**A look at gap between filled and empty levels and maximum atomic spin moment in point defects in crystals that contain tellurium**

For 8 point defects in crystals that contain tellurium, the gap between filled and empty levels and maximum atomic spin moment listed here come from calculations with LDA, carried out in GPAW. The crystal structures used here had previously been brought to equilibrium with r2SCAN.

```
crystal,crystal structure,defect,gap between filled and empty levels (eV),max. spin moment of an atom (μB)
MgZn2Te3,P3m1,"Zn vacancy (site 4 of 4), cell of 35 atoms",0.000,0.0
Mg3TeSeS,Imm2,"As-doped, cell of 30 atoms",0.127,0.2
ZnTe,zinc blende,"Ru-doped, cell of 32 atoms",0.000,1.1
CdTe,zinc blende,12.5% Nb,0.000,1.6
MgMnTeO6,P312,"Te interstitial, cell of 28 atoms",0.000,2.4
BeTeO4,I-4,"Au-doped, cell of 30 atoms",0.270,0.4
Sr3Te2Se,P-6m2,"Se vacancy, cell of 23 atoms",0.040,0.0
GeTe,R3m,"V-doped, cell of 32 atoms",0.305,2.4
```

No consistent relation between the gap between filled and empty levels and the maximum atomic spin moment emerges from these values.